The table below lists the formation energy and density of states at the Fermi level of 15 crystals of two elements, calculated with PBE in VASP. Unlike the other columns, the mean atomic mass is obtained from the formula rather than from the calculations.

\begin{tabular}{lrrrr}
\hline
crystal & structure & formation energy (eV/atom) & mean atomic mass (u) & DOS at the Fermi level (states/eV per atom) \\
\hline
Ir4C & Pm-3m & 0.6514 & 156.2 & 1.246 \\
Pt4C & Pm-3m & 0.4550 & 158.5 & 1.048 \\
SiSn & rock salt & 0.3449 & 73.4 & 0.547 \\
ZrNb2 & Fmmm & 0.0750 & 92.3 & 1.599 \\
ZrV2 & cubic Laves & 0.0416 & 64.4 & 2.055 \\
NiBi4 & P4/nbm & 0.0347 & 178.9 & 0.508 \\
InCd & Cmmm & 0.0275 & 113.6 & 0.431 \\
GeSn & zinc blende & 0.0273 & 95.7 & 0.051 \\
ZnCu7 & P2/m & -0.0243 & 63.8 & 0.284 \\
Mg3Cd & P6\_3/mmc & -0.0784 & 46.3 & 0.393 \\
NbAl2 & Fddd & -0.1566 & 49.0 & 1.095 \\
NbGe2 & Fddd & -0.3066 & 79.4 & 0.436 \\
NbSi2 & Fddd & -0.5341 & 49.7 & 0.320 \\
VN & P-62m & -1.0330 & 32.5 & 0.312 \\
ScAs & rock salt & -1.3720 & 59.9 & 0.132 \\
\hline
\end{tabular}

The density of states at the Fermi level ranges from 0.051 states/eV per atom for GeSn to 2.055 states/eV per atom for ZrV2. For most pairs of crystals, the one with the higher formation energy also has the higher density of states at the Fermi level. InCd and NbAl2 run against this tendency. InCd has the higher formation energy of the two (0.0275 eV/atom and −0.1566 eV/atom), while its density of states at the Fermi level is lower (0.431 states/eV per atom and 1.095 states/eV per atom). GeSn and NbGe2 form a further exception: the higher formation energy belongs to GeSn (0.0273 eV/atom compared with −0.3066 eV/atom), yet its density of states at the Fermi level is lower (0.051 states/eV per atom compared with 0.436 states/eV per atom).